We report the minimum direct gap, effective hole mass and mean nearest-neighbour distance of 6 crystals that contain silver. All values were computed with PBEsol in VASP.

| crystal | minimum direct gap (eV) | hole mass (mₑ) | mean nearest-neighbour distance (Å) |
|---|---|---|---|
| AgAuO (Cmme) | 0.54 | 0.264 | 2.0345 |
| CsAgO (I4/mmm) | 1.42 | 2.248 | 2.3384 |
| NaAgH2S2 (Pm) | 1.58 | 0.846 | 1.7858 |
| Cs2TaAgS4 (Fddd) | 2.63 | 1.591 | 2.6263 |
| MgAgHBr2 (P2/m) | 2.65 | 0.858 | 2.3810 |
| Cs2ScAgCl6 (P-3m1) | 2.77 | 5.411 | 2.7368 |

In most cases, the crystals with a larger mean nearest-neighbour distance also have a larger effective hole mass. An exception appears for AgAuO and NaAgH2S2. Their mean nearest-neighbour distances are 2.0345 Å and 1.7858 Å, so the mean nearest-neighbour distance of AgAuO is larger. Their effective hole masses are 0.264 mₑ and 0.846 mₑ, so the effective hole mass of AgAuO is smaller. At 2.7368 Å, Cs2ScAgCl6 shows the largest mean nearest-neighbour distance of the set. NaAgH2S2 shows the smallest, with 1.7858 Å.